The table lists maximum shift of a host atom and outward shift of the neighbours for 11 point defects in crystals that contain oxygen. All values were obtained from PET-MAD-S 1.6 calculations in UPET.

| crystal | crystal structure | defect | max. shift of a host atom (Å) | mean outward shift of neighbours (Å) |
|---|---|---|---|---|
| ZrTiO4 | Pc | O vacancy (site 3 of 4), cell of 23 atoms | 0.32 | 0.01 |
| LaY2ScO6 | R3 | Y-on-La antisite, cell of 40 atoms | 0.16 | -0.09 |
| Mg2Zn2CdO5 | R3m | Cd-on-Zn antisite (site 1 of 2), cell of 30 atoms | 0.18 | 0.18 |
| Al2GaInO6 | R3 | In-on-Ga antisite, cell of 40 atoms | 0.15 | 0.11 |
| TaNbO5 | Pmm2 | Nb-on-Ta antisite, cell of 28 atoms | 0.03 | 0.00 |
| AlGa2InO6 | R3 | Al-on-In antisite, cell of 40 atoms | 0.24 | -0.17 |
| Mg3Pb2As2O2 | I4/mmm | Mg vacancy (4-fold site), cell of 35 atoms | 0.60 | 0.14 |
| SnO | – | Sn vacancy, sheet, cell of 35 atoms | 0.34 | 0.33 |
| In2CO | P3m1 | In vacancy (next to 3 C and 1 O), cell of 35 atoms | 0.52 | 0.19 |
| BaSrGe2O6 | P4/mmm | Sr-on-Ba antisite, cell of 40 atoms | 0.05 | -0.04 |
| CsW3O9 | P6/mmm | W vacancy, cell of 25 atoms | 0.85 | 0.44 |

Outward shifts of the neighbours range from -0.17 Å for the Al-on-In antisite in AlGa2InO6 to 0.44 Å for the W vacancy in CsW3O9. In general, maximum shift of a host atom and outward shift of the neighbours rise together in this set. This does not hold for the Al-on-In antisite in AlGa2InO6 and the In-on-Ga antisite in Al2GaInO6: the Al-on-In antisite in AlGa2InO6 has the larger maximum shift of a host atom (0.24 Å against 0.15 Å), but its outward shift of the neighbours is smaller (-0.17 Å against 0.11 Å). A further exception is the O vacancy in ZrTiO4: its maximum shift of a host atom of 0.32 Å is larger than the 0.18 Å of the Cd-on-Zn antisite in Mg2Zn2CdO5, yet its outward shift of the neighbours of 0.01 Å is smaller than that of the Cd-on-Zn antisite in Mg2Zn2CdO5 (0.18 Å).